The table lists the calculated band gap, formation energy and lattice parameter a of 8 crystals with the zinc-blende structure. All values were obtained with r2SCAN+rVV10 in the unnamed code.

```
crystal  band gap (eV)  formation energy (eV/atom)  a (Å)
BN                4.96                      -1.387   3.61
AlN               3.90                      -1.657   4.36
ScN               2.80                      -1.899   4.86
SnC               0.99                       0.676   5.04
ZrC               0.70                      -0.434   5.08
SiGe              0.72                       0.013   5.53
PtGe              0.00                      -0.138   5.54
InGe              0.00                       0.277   6.12
```

InGe shows the largest lattice parameter a in the table, 6.12 Å. The smallest lattice parameter a, 3.61 Å, belongs to BN. Crystals with a larger band gap tend to have a smaller lattice parameter a. The tendency does not hold for SiGe compared with ZrC. Although the band gap of SiGe is larger, at 0.72 eV against 0.70 eV, its lattice parameter a of 5.53 Å is larger than the 5.08 Å of ZrC. Splitting the table gives 3 crystals that contain nitrogen, with a mean lattice parameter a of 4.28 Å. The other crystals average 5.46 Å.